Formation energy and mean nearest-neighbour distance of crystals of two elements

The table below contains 11 crystals of two elements. For each of them it gives the formation energy and mean nearest-neighbour distance, which were calculated with PET-OMat-S using UPET 0.3.1.

```
crystal,formation energy (eV/atom),mean nearest-neighbour distance (Å)
MnNi5 (Cmmm),-0.074,2.4859
Sc3Al (Cu3Au type),-0.245,3.1335
BaSi2 (P4_132),-0.305,2.7799
SiC4 (R3m),0.348,1.6184
Au5W3 (Im-3m),0.694,2.8144
YP2 (Pnma),-0.964,2.6249
Ge3Sn5 (P-43m),0.042,2.7273
LiAu (R-3m),-0.419,2.7045
Ga3Ni2 (P-3m1),-0.402,2.4417
CuRu2 (I4/mcm),0.449,2.3596
RhRu2 (C2/c),0.007,2.6605
```

In this table, the mean nearest-neighbour distance and the formation energy show no clear relation to each other. BaSi2 and Au5W3 have nearly the same mean nearest-neighbour distance (2.7799 Å and 2.8144 Å), but clearly different values of the formation energy: -0.305 eV/atom and 0.694 eV/atom. Au5W3 has the highest formation energy in this set, 0.694 eV/atom, while YP2 has the lowest, -0.964 eV/atom.